Using UPET and PET-MAD-S 1.6+D3(BJ), we calculated the isotopically pure lattice thermal conductivity at 300 K, mean nearest-neighbour distance and density for 7 crystals of three elements, and the table shows the results. The average atomic mass comes from the chemical formula rather than from the calculations.

| crystal | structure | lattice thermal conductivity at 300 K, single isotopes (W/(m K)) | mean nearest-neighbour distance (Å) | mean atomic mass (u) | density (g/cm³) |
|---|---|---|---|---|---|
| BiTeCl | P6_3mc | 2 | 2.99 | 124.0 | 6.3 |
| Ca3PCl3 | Pm-3m | 5 | 2.83 | 36.8 | 2.4 |
| TiPdSn | half-Heusler | 16 | 2.66 | 91.0 | 7.8 |
| WTeS | R3m | 22 | 2.52 | 114.5 | 8.9 |
| Zn2PN3 | Cmc2_1 | 36 | 1.75 | 34.0 | 5.5 |
| Al2BP3 | P3m1 | 42 | 2.16 | 26.3 | 2.5 |
| Be2SeS | P-4m2 | 124 | 2.14 | 32.3 | 3.5 |

BiTeCl has the largest mean nearest-neighbour distance in the table, at 2.99 Å, and Zn2PN3 the smallest, at 1.75 Å. There is a clear tendency here for a higher isotopically pure lattice thermal conductivity at 300 K to come with a smaller mean nearest-neighbour distance. Compare Al2BP3 with Zn2PN3. Al2BP3 has a higher isotopically pure lattice thermal conductivity at 300 K, 42 W/(m K) against 36 W/(m K), and still its mean nearest-neighbour distance, at 2.16 Å, is larger than that of Zn2PN3, at 1.75 Å.